**Table of formation energy and effective hole mass for crystals that contain selenium**

The formation energy and effective hole mass in this table belong to 9 crystals that contain selenium and result from calculations with PBEsol+D3 in SIESTA. Unlike the other columns, the mean atomic mass comes from the chemical formula, not from a calculation.

\begin{tabular}{lrrr}
\hline
crystal & formation energy (eV/atom) & mean atomic mass (u) & hole mass (mₑ) \\
\hline
Mg5Se2S3 (R3m) & -1.3892 & 37.6 & 0.71 \\
Zn2HgSe2S (I-4m2) & -0.5085 & 86.9 & 0.17 \\
MgZnSe2 (R3m) & -0.8830 & 61.9 & 0.33 \\
Al2SeS (R3m) & -0.8198 & 41.2 & 0.46 \\
In2SeS (P6\_3mc) & -0.5928 & 85.2 & 0.17 \\
Al4Te2SeS (P3m1) & -0.5031 & 59.3 & 0.34 \\
Mg3Zn3SeO5 (R32) & -1.7767 & 35.7 & 0.76 \\
Mg2AlCuSe4 (I-42m) & -0.8772 & 56.9 & 0.63 \\
Mg4TeSe3 (P-43m) & -1.1135 & 57.7 & 0.47 \\
\hline
\end{tabular}

In general, a higher mean atomic mass goes with a smaller effective hole mass in this table. Compare Mg2AlCuSe4 and Al2SeS: the mean atomic mass is 56.9 u for Mg2AlCuSe4 and 41.2 u for Al2SeS, while the effective hole mass is 0.63 mₑ and 0.46 mₑ. So Mg2AlCuSe4 has the higher mean atomic mass but a larger effective hole mass. Split the table into the 5 crystals that contain magnesium and the rest. The mean effective hole mass is 0.58 mₑ in the first group and 0.29 mₑ in the second.